In the table, 17 crystals that contain selenium are listed together with their volume per atom, formation energy and band gap, obtained from LDA calculations performed in GPAW.

```
crystal                volume per atom (Å³)  formation energy (eV/atom)  band gap (eV)
Ga4SeS3 (P3m1)                       21.554                     −0.6741            1.2
GaCuTeSe (I2_12_12_1)                23.363                     −0.3362            0.2
GeSb2Te2Se2 (Imm2)                   27.623                     −0.0741            0.0
GeBiSbSe4 (I-4m2)                    25.573                     −0.1857            0.0
ZrSeS (P3m1)                         22.224                     −1.5353            0.3
In2SeS (Pmn2_1)                      23.403                     −0.5486            0.4
Zn2Cd2SeS3 (P3m1)                    21.795                     −0.7238            1.1
Bi2Se3 (R-3m)                        27.020                     −0.3621            0.0
Bi2SeO2 (I4/mmm)                     17.670                     −1.1831            0.5
AlGa3Te2Se2 (P3m1)                   26.227                     −0.4372            0.5
GaAuTeSe (I2_12_12_1)                26.125                     −0.2287            0.0
SnTeSe (R3m)                         26.219                     −0.0979            0.0
MoTeSe (P-6m2)                       21.448                     −0.4995            0.6
Ti2Se3S (P3m1)                       19.113                     −1.2405            0.0
Na2Cu2TeSe (P4mm)                    19.323                     −0.5229            0.2
SiSeS (Pc)                           22.584                     −0.5543            2.1
Al2TeSe (P-6m2)                      26.719                     −0.4743            0.7
```

The volumes per atom range from 17.670 Å³ for Bi2SeO2 to 27.623 Å³ for GeSb2Te2Se2. When the crystals are compared in pairs, the one with the higher formation energy usually also has the larger volume per atom. Compare GeBiSbSe4 and Al2TeSe: the formation energy is higher for GeBiSbSe4 (−0.1857 eV/atom against −0.4743 eV/atom), whereas the volume per atom of GeBiSbSe4 is smaller (25.573 Å³ against 26.719 Å³). This does not follow the tendency.